The lattice parameter a, elastic constant C44 and Young's modulus of 8 crystals with the cubic Laves structure that contain platinum were calculated with PBEsol. The program was VASP. The results are in the table.

| crystal | a (Å) | C44 (GPa) | Young's modulus (GPa) |
|---|---|---|---|
| YPt2 | 7.59 | 106.28 | 227.09 |
| BaPt2 | 7.89 | 55.00 | 130.92 |
| Cu2Pt | 6.69 | 83.84 | 186.74 |
| ScPt2 | 7.43 | 115.32 | 241.99 |
| LaPt2 | 7.74 | 86.36 | 189.76 |
| LiPt2 | 7.35 | 105.50 | 205.55 |
| CaPt2 | 7.60 | 80.28 | 176.85 |
| SrPt2 | 7.76 | 69.10 | 155.67 |

Rank the crystals by Young's modulus, then by elastic constant C44. The two rankings agree exactly. The Young's modulus ranges from 130.92 GPa for BaPt2 to 241.99 GPa for ScPt2. The series CaPt2 176.85 GPa, SrPt2 155.67 GPa, BaPt2 130.92 GPa changes one element down a group. The Young's modulus decreases at each step.